Here are the shear modulus and volume per atom I calculated for 15 crystals of three elements, using PET-MAD-S 1.6 as implemented in UPET.

| crystal | structure | shear modulus (GPa) | volume per atom (Å³) |
|---|---|---|---|
| Zr3HfN4 | P-6m2 | 170 | 11.901 |
| TaNbB2 | P4/mmm | 146 | 12.290 |
| RbNa3F4 | Cmmm | 16 | 14.869 |
| Nb2W3Mo | P3m1 | 86 | 16.569 |
| ScTaP2 | P3m1 | 75 | 17.399 |
| BaZn2Si2 | Imm2 | 36 | 20.393 |
| CaLiIn2 | F-43m | 5 | 23.815 |
| Zn4TeSe3 | P-43m | 28 | 24.129 |
| CdHgS2 | Pmn2_1 | 14 | 25.769 |
| InAuSn2 | P-3m1 | 14 | 26.353 |
| Pb3Te2S | I4/mmm | 20 | 32.407 |
| BaAgBi | P6_3/mmc | 25 | 33.361 |
| Ge2Pb9C | P3m1 | 10 | 34.365 |
| YBi3Cl12 | Im-3m | 12 | 38.800 |
| K6BiSb | P-6m2 | 8 | 44.158 |

The volume per atom tends to move opposite to the shear modulus, in the sense that crystals whose shear modulus is higher mostly have a smaller volume per atom. Not every pair fits, though. BaAgBi has a shear modulus of 25 GPa and CaLiIn2 one of 5 GPa, so BaAgBi is the one with the higher shear modulus, and still its volume per atom of 33.361 Å³ is larger than the 23.815 Å³ of CaLiIn2. Of all the crystals in the table, Zr3HfN4 has the highest shear modulus, at 170 GPa, while CaLiIn2 has the lowest, at 5 GPa.